Computed mean nearest-neighbour distance and density for a set of crystals that contain platinum

For 18 crystals that contain platinum we collect here the mean nearest-neighbour distance and density, obtained from calculations with optB88-vdW in CP2K. The mean atomic mass is included for reference. It comes from the formula, not from the calculations.

```
crystal,mean atomic mass (u),mean nearest-neighbour distance (Å),density (g/cm³)
AlAuPt2F12 (P-1),52.6,1.9195,6.70
Pt3Se5S (P3m1),112.5,2.5327,8.75
PtTeS (F-43m),118.2,2.5309,7.64
CoPtO2 (R-3m),71.5,1.9403,11.25
Cs2PdPt2S4 (C2/m),99.0,2.6712,6.08
AlCuPt2F12 (P-1),44.3,1.9108,6.04
TiAlPt2 (P4/mmm),116.3,2.6865,12.80
Pt3SnS8 (C2/m),80.0,2.4373,6.59
AgPt3 (Cu3Au type),173.3,2.8384,17.79
PtSiSnC (R3m),88.5,2.1255,9.24
PtSnSe4 (C2/m),104.9,2.5990,6.99
PtMoTe4 (P2/m),133.6,2.7514,8.07
PtW (P4/mmm),189.5,2.7406,20.16
Li2GaPt (F-43m),69.7,2.6334,8.23
Na2Pt (P6_3/mmc),80.4,2.8958,6.36
InHgPt (R3m),170.2,2.8108,12.22
PdPtSi2 (Pmc2_1),89.4,2.4503,9.57
PdPtGe2 (Pmc2_1),111.7,2.5269,10.76
```

The mean atomic mass and the mean nearest-neighbour distance broadly go together: where the mean atomic mass is higher, the mean nearest-neighbour distance is usually larger as well. One exception is PtTeS: its mean atomic mass of 118.2 u is higher than that of Na2Pt (80.4 u), but its mean nearest-neighbour distance, 2.5309 Å, is smaller than the 2.8958 Å of Na2Pt. The mean nearest-neighbour distance is largest for Na2Pt (2.8958 Å) and smallest for AlCuPt2F12 (1.9108 Å).